### Results for crystals that contain tantalum: densities of states near the Fermi level

For 11 crystals that contain tantalum, the table gives the densities of states near the Fermi level as calculated with PW91 in FLEUR MaX-R8.1. The calculations start from structures relaxed earlier with PBEsol. The mean atomic mass is not a result of the calculations but follows from the formula.

```
crystal     structure  mean atomic mass (u)  DOS within 0.2 eV of the Fermi level (states/eV per atom)
Ta2WCN2          P3m1                 97.63                                                       0.11
TaGe2          P6_222                108.74                                                       0.38
TaNiSiGe           Pm                 85.09                                                       0.42
TaC          P6_3/mmc                 96.48                                                       0.44
TaW2             Fmmm                182.88                                                       0.44
ZrTi2TaSi4         Pm                 60.03                                                       0.45
TaMnH            Amm2                 78.97                                                       0.48
Ta2W3            C2/m                182.68                                                       0.50
Ti2TaNbSi4       Pmm2                 60.24                                                       0.54
TaW              Cmm2                182.39                                                       0.72
Zr3Ta2Al          R32                110.43                                                       1.07
```

In this table, the density of states near the Fermi level and the mean atomic mass show no clear connection. At the extremes of density of states near the Fermi level stand Zr3Ta2Al with 1.07 states/eV per atom and Ta2WCN2 with 0.11 states/eV per atom.